**Data on band gaps for crystals of space group R-3 that contain gold**

The table lists the band gaps of 6 crystals of space group R-3 that contain gold, calculated with PBE in GPAW 26.7.0. Prior relaxation of the structures used PBEsol. Mean atomic masses follow from the composition and are not outputs of the calculations.

```
crystal    mean atomic mass (u)  band gap (eV)
LiAuF6                       40          1.985
Li6InAuS4                    40          1.358
Na6InAuS4                    48          0.967
K6InAuS4                     56          0.789
InCu6AuS4                    68          0.000
Ag6Au                       121          0.000
```

The band gap drops steadily as one element descends its group: Li6InAuS4 1.358 eV, Na6InAuS4 0.967 eV, K6InAuS4 0.789 eV. In most cases, the band gap is smaller where the mean atomic mass is higher.

Compared with measurement, PBE generally yields band gaps that are too small.